Listed below are 7 crystals of space group P2_13 with their maximum atomic spin moment and lattice parameter a. All values were computed with PBE+U using VASP.

```
crystal,max. spin moment of an atom (μB),a (Å)
EuIrP,6.7,6.336
EuPdSi,6.7,6.513
EuIrAs,6.7,6.550
CoAgF4,3.1,7.231
NaFeGeO4,4.2,7.790
CsRb2CrO3,2.8,8.941
Cs2KCrO3,2.9,9.049
```

A larger maximum atomic spin moment generally goes with a smaller lattice parameter a. Compare NaFeGeO4 and CoAgF4. The maximum atomic spin moment is larger for NaFeGeO4 (4.2 μB) than for CoAgF4 (3.1 μB), while the lattice parameter a is larger for NaFeGeO4 (7.790 Å) than for CoAgF4 (7.231 Å). The lattice parameter a ranges from 6.336 Å for EuIrP to 9.049 Å for Cs2KCrO3.